Band gaps, calculated for crystals of space group Imm2

We calculated band gaps for 10 crystals of space group Imm2 with r2SCAN, running the unnamed code. The values follow. The mean atomic mass is not a calculated result but follows from the formula.

```
crystal      band gap (eV)  mean atomic mass (u)
Na5LiC6               3.76                    16
Mg3SeS2               3.58                    36
ZrV2CN2               0.00                    39
Mg2ZnIn               0.00                    57
Ga2Se2S               1.80                    66
Ga3SbAsP              0.68                    73
BaHf2PbO6             4.17                    80
GeSb2Te2Se2           0.00                   104
Ga2Te3                0.54                   104
ZnCd4Te5              1.22                   115
```

The table shows no clear tendency connecting band gap with mean atomic mass.